Density, mean nearest-neighbour distance and band gap in crystals of space group Pnma

This table covers 7 crystals of space group Pnma. Its columns give the density, mean nearest-neighbour distance and band gap. The numbers come from PBEsol calculations run in VASP.

\begin{tabular}{lrrr}
\hline
crystal & density (g/cm³) & mean nearest-neighbour distance (Å) & band gap (eV) \\
\hline
CsPbI3 & 5.5 & 3.29 & 2.39 \\
BaCeO3 & 6.5 & 2.32 & 2.23 \\
RhGe & 9.8 & 2.46 & 0.00 \\
HfNiSi & 10.3 & 2.44 & 0.00 \\
HfPdSi & 11.0 & 2.55 & 0.00 \\
Ta2C3 & 12.4 & 1.84 & 0.00 \\
HfPtSi & 14.1 & 2.55 & 0.00 \\
\hline
\end{tabular}

Let us start with the density. HfPtSi has the highest density in the table, at 14.1 g/cm³. CsPbI3 has the lowest, at 5.5 g/cm³. Now compare the density with the band gap. Crystals with a higher density mostly have a smaller band gap. This is a tendency, not a strict rule. Follow the density along HfNiSi 10.3 g/cm³, HfPdSi 11.0 g/cm³, HfPtSi 14.1 g/cm³. It increases each time the changing element moves one row down its group.